The following table gives calculated values for the elastic constant C44, elastic constant C13 and maximum zone-centre phonon frequency without LO shift of 8 crystals that contain nickel. All values come from EAM calculations performed in LAMMPS 22 Jul 2025.

```
crystal    structure  C44 (GPa)  C13 (GPa)  max. phonon at Γ, no LO shift (cm⁻¹)
Al4NiPt         I422       14.1       44.2                                   284
NiPd        I4_1/amd       70.5      137.8                                   243
CoNiPt          P3m1       53.8      129.4                                   278
Fe4Co3Ni      I4/mmm      122.7      158.8                                   298
NiCuMo          P3m1       23.2       54.8                                   218
Fe4Ni3Pt      P4/mmm       96.8      141.4                                   295
Co3Ni3Cu2       P4mm      108.9      142.0                                   310
Ni2Cu4Pt         R3m       47.5       81.3                                   290
```

Of all the entries, Fe4Co3Ni shows the highest elastic constant C13 (158.8 GPa) and Al4NiPt the lowest (44.2 GPa). Ordered by elastic constant C44, the crystals appear in exactly the same sequence as when ordered by elastic constant C13. Splitting the table into the 3 crystals that contain cobalt and the remainder gives mean elastic constants C13 of 143.4 GPa and 91.9 GPa, respectively.